I used UPET with PET-MAD-S 1.6 to calculate the density and volume per atom for 17 crystals of space group Pm-3m that contain oxygen. The table gives the values I obtained. I added the mean atomic mass for comparison. It is taken from the formula and is not an output of the calculations.

| crystal | density (g/cm³) | mean atomic mass (u) | volume per atom (Å³) |
|---|---|---|---|
| Cd3HgO4 | 9.38 | 75.23 | 13.3 |
| MgCd3O4 | 7.15 | 53.19 | 12.3 |
| V4N3O | 6.22 | 32.72 | 8.7 |
| Sr3PbO | 5.85 | 97.21 | 27.6 |
| Ca3PbO | 5.02 | 68.69 | 22.7 |
| Mg3CdO4 | 4.90 | 31.17 | 10.6 |
| Sr3SnO | 4.82 | 79.51 | 27.4 |
| Mg3ZnO4 | 4.47 | 25.29 | 9.4 |
| Ca3SnO | 3.78 | 50.99 | 22.4 |
| Li8Te3O | 3.40 | 37.86 | 18.5 |
| K3IO | 2.92 | 52.04 | 29.6 |
| Li8TeO3 | 2.78 | 19.26 | 11.5 |
| Ca4S3O | 2.66 | 34.06 | 21.3 |
| Ca3SiO | 2.64 | 32.86 | 20.7 |
| Na3ClO | 2.25 | 24.08 | 17.7 |
| Li8SO3 | 1.93 | 11.30 | 9.7 |
| Li8S3O | 1.74 | 13.97 | 13.3 |

There is a rough trend in the table. The crystals with a larger volume per atom usually also have a higher mean atomic mass. An example that breaks the pattern is Ca3SiO compared with MgCd3O4. Its volume per atom (20.7 Å³) is larger than that of MgCd3O4 (12.3 Å³), and still its mean atomic mass (32.86 u) is lower than the 53.19 u of MgCd3O4.